The table lists shear modulus and volume per atom for 19 crystals that contain germanium. All values were obtained from PET-OMat-S calculations in UPET.

```
crystal	structure	shear modulus (GPa)	volume per atom (Å³)
Co2PtGe6	Immm	28.0	16.2
NiPtSiGe	P2_1/m	57.0	14.7
TaIrGe	half-Heusler	54.2	18.2
Si4Ge3Sn	Fmm2	44.9	23.2
LaCoCuGe2	I-4m2	51.2	17.9
Ni3Pd3Si2Ge	Pm	52.3	13.2
Si5Ge3	Amm2	54.4	21.5
Co6SiGe2	P-6	84.9	11.5
GeSn2N4	R3m	107.1	12.5
Co2NiPtGe8	C2/m	26.9	16.1
Ti4Co7Si3Ge3	R3m	106.8	12.8
HfSi4GeN8	I-4	88.5	11.0
MgCo6Si4Ge2	P3m1	94.4	12.3
Co2Ni2Si7Ge	Fmm2	45.9	13.3
Si5GeSnC	Amm2	28.5	18.5
LiFe6SiGe3	R3m	62.2	12.6
HfTa2Si4Ge2	C222	107.0	15.7
Ca2Ge	antifluorite	22.1	31.2
TlIr2Ge2	P-3m1	20.2	18.8
```

Among all entries, GeSn2N4 has the highest shear modulus at 107.1 GPa, while TlIr2Ge2 has the lowest at 20.2 GPa. Where the volume per atom is larger, the shear modulus is usually lower. For Si5Ge3 and Co2NiPtGe8, the trend is reversed: 21.5 Å³ against 16.1 Å³ in volume per atom, but 54.4 GPa against 26.9 GPa in shear modulus, so the shear modulus of Si5Ge3 is higher. The trend is also broken by HfTa2Si4Ge2, whose volume per atom (15.7 Å³) is larger than that of LiFe6SiGe3 (12.6 Å³) but whose shear modulus (107.0 GPa) is higher than the 62.2 GPa found for LiFe6SiGe3. Ti4Co7Si3Ge3 and LiFe6SiGe3 have nearly equal volumes per atom (12.8 Å³ and 12.6 Å³) but clearly different shear moduli (106.8 GPa and 62.2 GPa). On average, shear modulus is 37.3 GPa for the 3 crystals that contain platinum and 64.0 GPa for the rest.